This section turns to 10 crystals that contain iron, whose Fermi velocity and net spin moment per atom were computed with LDA as implemented in GPAW 26.7.0 and are listed in the table that follows. The geometries were not relaxed anew here, but taken from an earlier relaxation with rev-vdW-DF2. Unlike the other columns, the mean atomic mass is not calculated but simply follows from the formula of each crystal.

```
crystal    structure  mean Fermi velocity (×10⁵ m/s)  net moment per atom (μB)  mean atomic mass (u)
FeSe       rock salt                             2.4                       1.4                  67.4
FeCl2           R-3m                             1.4                       1.3                  42.2
FeCl2      CdI2 type                             1.4                       1.3                  42.2
FeBr2          P-3m1                             1.1                       1.3                  71.9
Fe2AsI          P4mm                             3.0                       1.2                  78.4
Fe2PCl          P4mm                             2.3                       1.1                  44.5
FeTe          P4/nmm                             2.6                       1.0                  91.7
Fe2TeSe         P4mm                             2.4                       0.8                  79.6
FeSe        wurtzite                             2.6                       0.6                  67.4
FeSe     zinc blende                             3.6                       0.2                  67.4
```

Within this set, FeSe (rock salt) has the largest net spin moment per atom, at 1.4 μB, whereas FeSe (zinc blende) has the smallest net spin moment per atom, at 0.2 μB. On the whole, crystals with a larger net spin moment per atom tend to have a lower Fermi velocity, although the tendency is not without exceptions. The comparison between Fe2AsI and Fe2TeSe does not fit this picture. The net spin moment per atom of Fe2AsI is 1.2 μB, larger than the 0.8 μB of Fe2TeSe, but the Fermi velocity of Fe2AsI is higher, at 3.0 ×10⁵ m/s compared with 2.4 ×10⁵ m/s. Likewise, FeSe (rock salt) has a larger net spin moment per atom than FeCl2 (R-3m), with 1.4 μB as opposed to 1.3 μB, but its Fermi velocity is higher: 2.4 ×10⁵ m/s for FeSe (rock salt) and 1.4 ×10⁵ m/s for FeCl2 (R-3m). Averaging the net spin moment per atom separately gives 0.8 μB for the 4 crystals that contain selenium and 1.2 μB for the rest of the table.